Here are 7 crystals of space group Amm2 that contain arsenic together with their lattice parameter a and density. These values are calculated, not measured: the method is CHGNet 0.3.0, and the program is the chgnet package. The mean atomic mass needs no calculation of the electronic structure. The formula is enough to give it.

\begin{tabular}{lrrr}
\hline
crystal & mean atomic mass (u) & a (Å) & density (g/cm³) \\
\hline
Y2GaIn2As & 92.02 & 5.960 & 6.35 \\
AlGa3Sb3As & 84.54 & 4.289 & 5.01 \\
GaIn3As2P2 & 78.25 & 4.198 & 4.93 \\
Al3InAs4 & 61.93 & 4.139 & 4.12 \\
GaAl3As4 & 56.29 & 4.057 & 3.96 \\
Al3InAs2P2 & 50.94 & 4.020 & 3.63 \\
Al2Ga2AsP3 & 45.16 & 3.914 & 3.50 \\
\hline
\end{tabular}

Reading down the lattice parameter a column, Y2GaIn2As has the largest value at 5.960 Å, and Al2Ga2AsP3 has the smallest at 3.914 Å. Here the order by density and the order by lattice parameter a are identical, row for row.